# Computed band gaps for a set of crystals of two elements

The following table holds results for 8 crystals of two elements, namely their band gaps. These were computed with r2SCAN-L in VASP 6.6.1. The crystal structures used here were relaxed beforehand with r2SCAN+rVV10. No calculation is involved in the mean atomic mass, which is obtained from the formula.

| crystal | structure | band gap (eV) | mean atomic mass (u) |
|---|---|---|---|
| PbS | P6_3mc | 0.6 | 120 |
| MoTe2 | P6_3/mmc | 0.8 | 117 |
| GeSe | Pnma | 1.0 | 76 |
| GeS | Pnma | 1.3 | 52 |
| BP | Fmm2 | 0.4 | 21 |
| CO2 | rutile | 6.9 | 15 |
| BN | R3m | 4.3 | 12 |
| BN | Fmm2 | 3.6 | 12 |

The two ends of the band gap column are CO2, whose value of 6.9 eV is the largest, and BP, whose value of 0.4 eV is the smallest. Across most of the table, the crystals with a larger band gap are the ones with a lower mean atomic mass. This does not hold for MoTe2 and BP. Although MoTe2 has the larger band gap of the two (0.8 eV against 0.4 eV), its mean atomic mass is higher, at 117 u against 21 u.